Films that contain copper: work function and mean nearest-neighbour distance

For 8 films that contain copper, the table gives the work function and mean nearest-neighbour distance. These are calculated values, obtained with PBE in VASP.

| crystal | crystal structure | film | work function (eV) | mean nearest-neighbour distance (Å) |
|---|---|---|---|---|
| Cu2Sb(001) | P4/nmm | 6.2 Å | 4.75 | 2.6246 |
| AlCu2Ru2(001) | – | 7 Å, Cu at the surface | 4.69 | 2.5948 |
| Al2Cu(110) | – | 8 Å, Al at the surface | 4.62 | 2.5174 |
| TiNiCu2(001) | – | 12 Å, Ni at the surface | 4.62 | 2.4760 |
| NiCu2(100) | C2/m | 15.2 Å | 4.41 | 2.4782 |
| Al4NiCu(100) | – | 13 Å, Ni at the surface | 4.29 | 2.5536 |
| Cu4PbSb(001) | – | 12 Å, Pb at the surface | 3.95 | 2.6185 |
| In2Cu(010) | C2/m | 8.9 Å | 3.87 | 2.6437 |

There is no clear trend linking the work function to the mean nearest-neighbour distance in this set. At 2.6437 Å, In2Cu(010) tops the table in mean nearest-neighbour distance, while TiNiCu2(001) sits at the bottom with 2.4760 Å.